Density, mean nearest-neighbour distance and band gap across a set of crystals of space group Pc

Using VASP at the PBEsol level, we computed the density, mean nearest-neighbour distance and band gap of 15 crystals of space group Pc. The table collects these results. Mind that the mean atomic mass was not calculated in the same sense as the other columns: it is fixed by the chemical formula.

| crystal | density (g/cm³) | mean nearest-neighbour distance (Å) | mean atomic mass (u) | band gap (eV) |
|---|---|---|---|---|
| MgZnSi2N4 | 4.005 | 1.821 | 25 | 3.504 |
| Al3InO6 | 5.263 | 1.903 | 29 | 3.476 |
| KH2Cl3O | 1.867 | 1.772 | 23 | 2.895 |
| KH2BrCl2O | 1.990 | 1.766 | 30 | 2.519 |
| ZnAg2SiS4 | 4.496 | 2.247 | 55 | 1.681 |
| MgZn3O4 | 4.980 | 1.968 | 36 | 1.275 |
| BeAg2SiO4 | 5.937 | 1.812 | 40 | 0.950 |
| CaZrHg2S4 | 5.896 | 2.550 | 83 | 0.933 |
| Al3Ga3Sb2As2P2 | 4.320 | 2.439 | 62 | 0.842 |
| TaNbN2 | 11.764 | 2.203 | 75 | 0.478 |
| ZrVO4 | 5.415 | 1.901 | 34 | 0.000 |
| Cu3AsSe4 | 5.941 | 2.367 | 73 | 0.000 |
| ZrVSe4 | 5.967 | 2.523 | 76 | 0.000 |
| In4Sb2AsP | 5.481 | 2.641 | 101 | 0.000 |
| Pd2TeS3 | 6.173 | 2.271 | 73 | 0.000 |

With a band gap of 0.950 eV and 0.933 eV, BeAg2SiO4 and CaZrHg2S4 are almost alike in this respect. Their mean atomic mass is not: 40 u against 83 u. Crystals with a larger band gap mostly have a lower mean atomic mass, although this is a tendency rather than a strict rule. Compare CaZrHg2S4 with ZrVO4. Although CaZrHg2S4 has the larger band gap of the two (0.933 eV against 0.000 eV), its mean atomic mass of 83 u is higher than the 34 u of ZrVO4. If we take only the 3 crystals that contain arsenic, we find a mean band gap of 0.281 eV, compared with 1.476 eV for all others.

As a rule, PBEsol gives band gaps that are smaller than those found in measurements.